This table gives the maximum shift of a host atom, defect formation energy, outward shift of the neighbours and gap between filled and empty levels of 8 point defects in crystals that contain tellurium as calculated with PBE+D3(BJ) in the unnamed plane-wave code.

| crystal | crystal structure | defect | max. shift of a host atom (Å) | defect formation energy (eV) | mean outward shift of neighbours (Å) | gap between filled and empty levels (eV) |
|---|---|---|---|---|---|---|
| Mo2Te2SeS | P3m1 | Te vacancy (site 2 of 2), cell of 23 atoms | 0.07 | 2.5 | -0.048 | 0.000 |
| W2Mo2TeSe7 | P3m1 | Se vacancy (site 5 of 7), cell of 35 atoms | 0.08 | 3.3 | -0.075 | 0.692 |
| Al2TeSe | R3m | Se-on-Te antisite, cell of 52 atoms | 0.11 | -0.9 | -0.091 | 1.011 |
| As2Te3 | C2/m | Te vacancy (site 1 of 3), cell of 29 atoms | 0.11 | 1.7 | 0.055 | 0.032 |
| Bi2TeSe2 | R-3m | Se vacancy, cell of 34 atoms | 0.15 | 1.7 | -0.134 | 0.379 |
| Bi3SbTe6 | Pm | Sb-on-Te antisite (site 3 of 6), cell of 30 atoms | 0.16 | 0.7 | -0.127 | 0.000 |
| Bi2Sb4Te9 | Cm | Te vacancy (site 6 of 9), cell of 29 atoms | 0.61 | 1.8 | -0.151 | 0.155 |
| HfTe5 | Cmcm | Hf vacancy, cell of 35 atoms | 0.64 | 1.6 | -0.154 | 0.000 |

In most pairs of crystals, the one with the larger maximum shift of a host atom has the smaller outward shift of the neighbours. The maximum shift of a host atom of the Te vacancy in As2Te3 is larger than that of the Se vacancy in W2Mo2TeSe7, 0.11 Å compared with 0.08 Å, and still its outward shift of the neighbours is larger: 0.055 Å for the Te vacancy in As2Te3, -0.075 Å for the Se vacancy in W2Mo2TeSe7.

In these calculations the defects carry no charge. The energies assume that atoms are exchanged with the pure elements.